## Crystals that contain cobalt: calculated band gap on the k-point mesh, formation energy and net spin moment per atom

I ran PBE+U calculations in VASP 6.6.1 for 9 crystals that contain cobalt, and the table gives the resulting band gap on the k-point mesh, formation energy and net spin moment per atom. Zero stands for any gap under 0.1 eV. The mean atomic mass was derived from the formula rather than from the runs.

```
crystal,structure,mean atomic mass (u),gap on the k-point mesh (eV),formation energy (eV/atom),net moment per atom (μB)
Eu12InCo6,Im-3,121,0.00,0.10,4.3
GdCo9Ge2,I4_1/amd,69,0.00,-0.15,0.2
Eu2CoMoO6,Immm,55,0.39,-2.48,0.0
Co3Cu3WO8,R-3m,45,0.00,-1.17,0.5
LiTaCoO4,P4_322,44,3.05,-2.61,0.0
CrCoAgF6,P-31c,37,2.27,-2.35,0.3
Mg2ZnCo2O5,P1,31,2.25,-2.06,0.0
Ca2LiCo3O6,Fmmm,30,0.81,-1.96,0.0
K2CoS2O6,C2/m,27,2.86,-1.87,0.0
```

Crystals with a larger band gap on the k-point mesh mostly had a lower mean atomic mass. This did not hold for LiTaCoO4 compared with Ca2LiCo3O6. With a larger band gap on the k-point mesh of 3.05 eV against 0.81 eV, LiTaCoO4 still had a higher mean atomic mass, 44 u against 30 u.